**Computed minimum direct gap, electron affinity and ionisation energy of single layers that contain oxygen**

For 6 single layers that contain oxygen, the minimum direct gap, electron affinity and ionisation energy were calculated with HSE03 using VASP, and the results are collected in the table. The geometries came from an earlier relaxation with PBE.

```
crystal   minimum direct gap (eV)  electron affinity (eV)  ionisation energy (eV)
SnO2                          4.4                     5.6                   9.411
HfO2                          6.5                     2.6                   8.855
CaMgH4O4                      4.6                     1.2                   5.785
CaCdH4O4                      4.1                     1.5                   5.590
CaZnH4O4                      4.2                     1.3                   5.469
CaHgH4O4                      3.1                     2.3                   5.300
```

A larger minimum direct gap tended to go with a higher ionisation energy in this set. The tendency did not hold for HfO2 and SnO2. Although the minimum direct gap of HfO2 was larger (6.5 eV, compared with 4.4 eV), its ionisation energy came out lower (8.855 eV, compared with 9.411 eV). The ionisation energy ranged from 5.300 eV for CaHgH4O4 to 9.411 eV for SnO2, so these two crystals had the lowest and the highest ionisation energy in the set.